The refractive index, mean nearest-neighbour distance and density of crystals of three elements

This table covers 11 crystals of three elements. The refractive index, mean nearest-neighbour distance and density shown for each were computed with PBE, and the runs were done in VASP.

```
crystal           long-wavelength refractive index  mean nearest-neighbour distance (Å)  density (g/cm³)
TiSi3O8 (P3)                                   1.5                                1.640             2.00
Al3GaP4 (P-43m)                                3.0                                2.383             2.73
Zr2GeO6 (C222)                                 1.7                                1.849             2.85
LiAlO2 (R3m)                                   1.7                                1.895             3.03
ScAlN2 (Cm)                                    2.4                                1.950             3.36
ScPO4 (I4_1/amd)                               1.9                                1.658             3.58
RbIO3 (R3m)                                    1.8                                2.092             4.36
AgIO3 (P6_3)                                   2.1                                1.970             5.22
Ce2ZrO6 (Immm)                                 2.7                                2.263             6.76
MgHfO3 (R-3)                                   2.0                                2.044             7.13
LuAlO3 (I4/mcm)                                2.1                                1.955             8.33
```

In this table, Al3GaP4 has the highest refractive index, at 3.0, and TiSi3O8 the lowest, at 1.5. Crystals with a larger mean nearest-neighbour distance mostly have a higher refractive index as well, though the trend is not strict. The trend does not hold for RbIO3 and ScAlN2. With 2.092 Å against 1.950 Å, RbIO3 has the larger mean nearest-neighbour distance, and still its refractive index, at 1.8, is lower than that of ScAlN2, at 2.4.

Keep in mind that PBE typically overestimates volumes by a small amount, so the densities are slightly too low.